### Computed Young's modulus and band gap of crystals of space group P2

For 9 crystals of space group P2 I ran PBEsol calculations in the unnamed plane-wave code. The table gives the resulting Young's modulus and band gap. The mean atomic mass column comes straight from the formula.

| crystal | Young's modulus (GPa) | band gap (eV) | mean atomic mass (u) |
|---|---|---|---|
| SiSn3O8 | 248.3 | 1.65 | 42.68 |
| Hg2TeSe | 37.4 | 0.41 | 151.94 |
| MgTiTa2O8 | 210.7 | 2.81 | 46.84 |
| ZrTaMoSi6 | 335.9 | 0.00 | 59.63 |
| TiNbWSi6 | 360.4 | 0.00 | 54.79 |
| Ta3Mo3CN5 | 577.6 | 0.00 | 76.06 |
| MgZrTa2O8 | 182.6 | 3.87 | 50.45 |
| Ta3Mo3C5N | 519.7 | 0.00 | 75.40 |
| MgHfTa2O8 | 196.4 | 3.98 | 57.72 |

Where the band gap is larger, the Young's modulus is mostly lower. One exception: MgTiTa2O8 has a larger band gap than Hg2TeSe, 2.81 eV against 0.41 eV, but its Young's modulus is higher, 210.7 GPa against 37.4 GPa. Replacing one element by the next in its group gives no steady trend in the Young's modulus: MgTiTa2O8 210.7 GPa, MgZrTa2O8 182.6 GPa, MgHfTa2O8 196.4 GPa. Mean Young's modulus: 477.7 GPa for the 3 crystals that contain molybdenum, 206.0 GPa for the rest.